Films with (001) faces, density of states near the Fermi level and work function

Below are density of states near the Fermi level and work function for 11 films with (001) faces. The values were computed with r2SCAN, using the unnamed plane-wave code. All crystal structures come from a prior relaxation with PBEsol.

| crystal | crystal structure | film | DOS within 0.2 eV of the Fermi level (states/eV per atom) | work function (eV) |
|---|---|---|---|---|
| NiPt3(001) | C2/c | 4.4 Å | 0.90 | 5.5 |
| ZrNi4As2(001) | P4_2/mnm | 5.6 Å | 0.82 | 4.5 |
| NiPd2RuGe2(001) | P-4m2 | 12.8 Å | 0.82 | 4.7 |
| TiAlCo(001) | – | 8 Å, Ti at the surface | 0.75 | 3.9 |
| LuNi4P2(001) | P4_2/mnm | 8.9 Å | 0.71 | 4.3 |
| WMo2(001) | Fmmm | 13.3 Å | 0.68 | 4.6 |
| CoRuSi2(001) | P2_1 | 4.6 Å | 0.63 | 4.5 |
| Pd4S(001) | P-42_1c | 8.3 Å | 0.56 | 4.7 |
| NiGe(001) | – | 12 Å, Ge at the surface | 0.42 | 4.5 |
| Ti2CN(001) | Pmmn | 12.0 Å | 0.28 | 3.9 |
| NiB(001) | Cmcm | 8.9 Å | 0.26 | 5.2 |

The data show no clear dependence of density of states near the Fermi level on work function. Of the crystals listed, 6 contain nickel. Their mean work function is 4.8 eV, against 4.3 eV for the others.